## Table of band gaps for crystals that contain scandium

The band gaps shown here were obtained from G0W0@PBEsol calculations in VASP for 18 crystals that contain scandium. Before these calculations, all structures had been relaxed with PBE. Unlike the other columns, the mean atomic mass did not come from the calculations, since it follows from the formula alone.

```
crystal     structure  mean atomic mass (u)  band gap (eV)
ScF3        ReO3 type                 25.49          10.78
ScAl2GaO6          R3                 26.46           6.25
YScO3            P3m1                 36.37           5.60
Sc2TaNbO8          P2                 40.98           5.40
ScTaO4          I-4m2                 48.32           4.24
ScAlN2            R3m                 24.99           4.03
ScBiO3            R3m                 60.39           3.84
ScNbO4          P-4m2                 33.64           3.11
ScInN2             Cm                 46.95           2.20
YScInN3          P3m1                 48.45           2.06
ScInN2          P-4m2                 46.95           2.00
KScTeS            R3m                 60.93           1.89
ScInN2         P4/nmm                 46.95           1.65
ScTlS2       P6_3/mmc                 78.36           1.51
Y2Sc3AlN6        C2/m                 35.31           0.96
ScTaPd2Si2        R3m                 82.49           0.86
ScTaPd2Ge2        R3m                 97.33           0.79
ScTaPd2Pb2        R3m                142.19           0.55
```

ScF3 came out with the largest band gap, 10.78 eV, and ScTaPd2Pb2 with the smallest band gap, 0.55 eV. Crystals with a higher mean atomic mass tended to have a smaller band gap. This did not hold for ScBiO3 and Y2Sc3AlN6. The mean atomic mass of ScBiO3 was higher, 60.39 u against 35.31 u, yet its band gap was larger, 3.84 eV against 0.96 eV. Splitting the table into the 3 crystals that contain palladium and the rest gave a mean band gap of 0.73 eV for the first group and 3.70 eV for the second.